The table lists the minimum direct gap, mean nearest-neighbour distance, formation energy and density of 9 crystals of space group C2/m that contain chlorine, as calculated with PBEsol in VASP 6.6.1.

```
crystal      minimum direct gap (eV)  mean nearest-neighbour distance (Å)  formation energy (eV/atom)  density (g/cm³)
CaH2CS3Cl                       0.41                                1.755                     −0.6651            2.045
Sr2CN2Cl2                       4.66                                2.122                     −1.6493            3.286
Bi4NClO4                        0.59                                2.297                     −0.8472            8.994
Zn3As2S2Cl8                     2.41                                2.335                     −0.7179            2.852
Zn3Sb2S2Cl8                     2.78                                2.460                     −0.8291            3.756
Zn3Bi2S2Cl8                     2.76                                2.541                     −0.8936            4.542
BaLa2Cl8                        4.06                                2.889                     −2.4876            4.035
Ba4P2ClF                        0.99                                3.137                     −1.8066            4.373
Rb2K3Cl5                        5.12                                3.246                     −1.9312            2.809
```

Of all entries, the minimum direct gap is largest for Rb2K3Cl5 (5.12 eV) and smallest for CaH2CS3Cl (0.41 eV). Where the formation energy is higher, the minimum direct gap is, as a rule, smaller. This tendency is not followed by Zn3Sb2S2Cl8 and Ba4P2ClF. Although Zn3Sb2S2Cl8 has the higher formation energy (−0.8291 eV/atom against −1.8066 eV/atom), its minimum direct gap is larger (2.78 eV against 0.99 eV). The series Zn3As2S2Cl8 2.41 eV, Zn3Sb2S2Cl8 2.78 eV, Zn3Bi2S2Cl8 2.76 eV differs only in one element, taken successively further down its group. No steady trend in the minimum direct gap is seen.